## Computed Young's modulus, volume per atom and transverse speed of sound for crystals of three elements

This table gathers Young's modulus, volume per atom and transverse speed of sound for 8 crystals of three elements. All of them came from r2SCAN calculations run in VASP.

<table>
<tr><th>crystal</th><th>structure</th><th>Young's modulus (GPa)</th><th>volume per atom (Å³)</th><th>transverse speed of sound (km/s)</th></tr>
<tr><td>ZrTiC2</td><td>P4/mmm</td><td>423.5</td><td>11.7</td><td>5.521</td></tr>
<tr><td>KMgBi</td><td>P4/nmm</td><td>35.3</td><td>33.6</td><td>1.790</td></tr>
<tr><td>Y3GaP4</td><td>Pm-3m</td><td>119.7</td><td>22.1</td><td>3.307</td></tr>
<tr><td>LaCuO3</td><td>cubic perovskite</td><td>249.2</td><td>11.3</td><td>3.638</td></tr>
<tr><td>InAlSb2</td><td>R3m</td><td>68.5</td><td>32.3</td><td>2.336</td></tr>
<tr><td>GeSiC2</td><td>P-4m2</td><td>419.2</td><td>11.1</td><td>6.216</td></tr>
<tr><td>MgAl2O4</td><td>spinel</td><td>277.2</td><td>9.4</td><td>5.509</td></tr>
<tr><td>BaMgSi</td><td>P4/nmm</td><td>62.8</td><td>28.2</td><td>2.637</td></tr>
</table>

The Young's modulus and the transverse speed of sound tended to go up together in this table. Not every pair followed this tendency. ZrTiC2 had the higher Young's modulus (423.5 GPa against 419.2 GPa for GeSiC2), yet its transverse speed of sound was lower: 5.521 km/s against 6.216 km/s. The transverse speed of sound ranged from 1.790 km/s for KMgBi to 6.216 km/s for GeSiC2.